For 10 crystals that contain yttrium, the band gaps were calculated with PW91, using ABINIT 10.8.3, and are given below. The geometries used here came from an earlier relaxation with PBEsol. The mean atomic mass was taken from the formula and was not calculated.

| crystal | structure | band gap (eV) | mean atomic mass (u) |
|---|---|---|---|
| YScAlN3 | Amm2 | 0.410 | 33.8 |
| YSc2In3N6 | P3m1 | 1.327 | 50.6 |
| Y3GaO6 | R3 | 4.335 | 43.2 |
| Y3AlO6 | R3 | 4.728 | 39.0 |
| YScInN3 | P3m1 | 1.188 | 48.5 |
| YGa2BN4 | Pm | 1.416 | 36.9 |
| YTaO4 | P2/c | 4.083 | 55.6 |
| YAlInN3 | Amm2 | 0.000 | 45.5 |
| YGaN2 | P-4m2 | 0.478 | 46.7 |
| YTaO4 | P-4m2 | 2.437 | 55.6 |

No crystal in the table had a band gap above that of Y3AlO6, which was 4.728 eV, or below that of YAlInN3, which was 0.000 eV. In this set of crystals, the band gap gave no clear indication of the mean atomic mass.